Below are change in volume per atom, maximum gap near the Fermi level and distance to the site's neighbours of 13 point defects in crystals that contain silver, calculated with PBEsol using VASP.

```
crystal      crystal structure                                           defect  change in volume (%)  max. gap near the Fermi level (eV)  mean distance to neighbours (Å)
Y2CoAgSb2                  R3m                       Pt-doped, cell of 24 atoms                 -0.39                                0.48                           2.8219
ZnAg2SnTe4                 I-4                       In-doped, cell of 32 atoms                 -0.43                                0.20                           2.7957
Cs2AgBiBr6               Fm-3m                       Sb-doped, cell of 40 atoms                 -0.63                                0.83                           2.7917
Li2NbAgS4                P-42m                                         6.25% Br                  1.08                                1.67                           2.7819
LiAg3I4                  P-43m                       Pd-doped, cell of 32 atoms                 -0.78                                1.13                           2.6795
Li3Ag3BrCl5               P3m1                       Mg-doped, cell of 36 atoms                  1.13                                1.44                           2.6401
AgBr                 rock salt                       Se-doped, cell of 32 atoms                  0.01                                0.37                           2.6293
Ag2S                      Cmcm  12.5% As, −1% biaxial strain in the (001) plane                  0.57                                0.56                           2.6242
Li5AgCl6                 P-3m1                        S-doped, cell of 48 atoms                  0.12                                2.94                           2.4988
CsAgO                   I4/mmm                       Cl-doped, cell of 36 atoms                  3.18                                1.34                           2.3607
AgNO3                      R3c                                           25% Cd                 -0.55                                0.69                           2.3464
LiTa2AgO6                   R3                       Cu-doped, cell of 40 atoms                 -1.67                                1.15                           2.0465
CoAgO2                P6_3/mmc                       Mg-doped, cell of 32 atoms                  1.14                                0.24                           2.0064
```

At the top of the range in maximum gap near the Fermi level stands S-doped Li5AgCl6 with 2.94 eV. At the bottom stands In-doped ZnAg2SnTe4 with 0.20 eV. Change in volume per atom does not follow maximum gap near the Fermi level in any clear way here.